The table below lists the band gaps of 7 crystals with the cubic perovskite structure, calculated with RPBE in ABINIT 10.8.3. All structures had first been relaxed with a separate method, PBE. The formula alone determines the mean atomic mass, so that column is not a result of the calculations.

```
crystal  band gap (eV)  mean atomic mass (u)
KNbH3            0.000                  27.0
BaSnO3           0.442                  60.8
KVH3             1.700                  18.6
PbTiO3           1.731                  60.6
YAlO3            2.949                  32.8
BaZrO3           3.222                  55.3
SrZrO3           3.383                  45.4
```

Start with the extremes: the band gap is largest for SrZrO3, at 3.383 eV, and smallest for KNbH3, at 0.000 eV. There is no clear tendency between mean atomic mass and band gap among these crystals.